We now look at 9 crystals of space group Cmcm. Their refractive index and minimum direct gap, as given below, come from PBE calculations carried out in VASP.

```
crystal	long-wavelength refractive index	minimum direct gap (eV)
CsAuSe	2.1	1.8
CaBi2O4	2.7	1.4
NaHO	1.5	2.8
K2AgSb	2.7	1.4
KTaO3	1.7	4.1
RbAuSe	2.1	1.9
TlCl	2.1	2.6
NaBF4	1.3	8.1
SrSnO3	2.1	2.1
```

There is a general tendency for the refractive index to be lower in crystals whose minimum direct gap is larger. Compare KTaO3 with NaHO. Although the minimum direct gap of KTaO3 (4.1 eV) is larger than that of NaHO (2.8 eV), the refractive index of KTaO3 (1.7) is higher than that of NaHO (1.5).